**Calculated shear modulus and Fermi velocity of crystals of two elements**

Calculations with PBEsol in VASP gave the shear modulus and Fermi velocity of the 12 crystals of two elements shown below.

```
crystal             shear modulus (GPa)  mean Fermi velocity (×10⁵ m/s)
SiGe (I-4m2)                      56.26                            13.2
Cu3Ir (Pmm2)                      57.13                             3.8
AlAg (Pmmn)                       41.85                             9.4
NiAg3 (Cu3Au type)                37.37                             4.9
LuTl3 (Cu3Au type)                16.78                             7.6
SrPd (Cmcm)                       20.69                             3.5
V2Ga (I4/mmm)                     92.61                             2.7
MoAs (NiAs type)                 117.80                             5.3
HgPd3 (Cu3Au type)                40.94                             3.5
Nb2Cu (P4/mmm)                    35.31                             4.5
GaP (WC type)                     30.42                            10.6
Al3Ag (R-3m)                      34.23                            11.0
```

The data give no clear trend of Fermi velocity with shear modulus. With almost equal shear moduli, 56.26 GPa for SiGe and 57.13 GPa for Cu3Ir, the two crystals still differ markedly in Fermi velocity: 13.2 ×10⁵ m/s against 3.8 ×10⁵ m/s. Of all entries, MoAs has the highest shear modulus, at 117.80 GPa. LuTl3 has the lowest, at 16.78 GPa.